### Calculated mean nearest-neighbour distance, elastic constant C12 and density of crystals of space group R-3c

The mean nearest-neighbour distance, elastic constant C12 and density shown below were computed for 11 crystals of space group R-3c using PET-MAD-S 1.6 in UPET. Note that the mean atomic mass is determined by the composition, not by the calculations.

| crystal | mean nearest-neighbour distance (Å) | C12 (GPa) | density (g/cm³) | mean atomic mass (u) |
|---|---|---|---|---|
| WSbAs3 | 2.5581 | 119 | 8.19 | 106 |
| MgGeO3 | 1.7858 | 97 | 4.43 | 29 |
| Al2S3 | 2.3794 | 74 | 2.89 | 30 |
| Sr3Te2O9 | 2.0889 | 68 | 5.72 | 47 |
| Sr3Mo2O9 | 2.0423 | 67 | 5.39 | 43 |
| ScBS3 | 1.9753 | 63 | 2.62 | 30 |
| VAl5 | 2.6962 | 62 | 3.44 | 31 |
| Al2Te3 | 2.7816 | 48 | 5.33 | 87 |
| SeO3 | 1.8068 | 1 | 5.58 | 32 |
| TeO3 | 1.9317 | -13 | 6.31 | 44 |
| WO3 | 1.8979 | -55 | 7.26 | 58 |

- The mean nearest-neighbour distance does not follow the elastic constant C12 in any recognizable way across these crystals.
- With elastic constants C12 of 63 GPa and 62 GPa, ScBS3 and VAl5 are almost alike in this respect, but their mean nearest-neighbour distances, 1.9753 Å and 2.6962 Å, are clearly apart.
- Of all entries, WSbAs3 shows the highest elastic constant C12 and WO3 the lowest.